**Surface energy and mean nearest-neighbour distance of films that contain aluminium**

We calculated the surface energy and mean nearest-neighbour distance of 9 films that contain aluminium with EAM, running the calculations in LAMMPS. The table gathers the results.

\begin{tabular}{lrrrr}
\hline
crystal & crystal structure & film & surface energy (J/m²) & mean nearest-neighbour distance (Å) \\
\hline
TiAl4(11-20) & R-3m & 4.4 Å & 1.16 & 2.74 \\
Al3Ni(010) & Pnma & 11.0 Å & 1.44 & 2.44 \\
Al2CuAg(11-20) & P-6m2 & 4.3 Å & 1.32 & 2.64 \\
AlCo(110) & CsCl type & 8.1 Å & 2.84 & 2.40 \\
TiAl(11-20) & WC type & 10.1 Å & 1.26 & 2.78 \\
TiAl4Cu(010) & Amm2 & 3.9 Å & 1.19 & 2.73 \\
Al2Cu(10-10) & CdI2 type & 4.9 Å & 1.24 & 2.49 \\
Al2Ni(100) & C2/m & 12.6 Å & 1.61 & 2.52 \\
Al3Cu4(100) & C2/m & 12.7 Å & 1.46 & 2.56 \\
\hline
\end{tabular}

Of all the crystals listed, TiAl(11-20) has the largest mean nearest-neighbour distance and AlCo(110) the smallest mean nearest-neighbour distance, with 2.78 Å and 2.40 Å. As a rough rule, crystals with a higher surface energy tend to have a smaller mean nearest-neighbour distance. Al2CuAg(11-20) and Al2Cu(10-10) run against this tendency. Al2CuAg(11-20) has the higher surface energy of the two (1.32 J/m² and 1.24 J/m²), while its mean nearest-neighbour distance is larger (2.64 Å and 2.49 Å).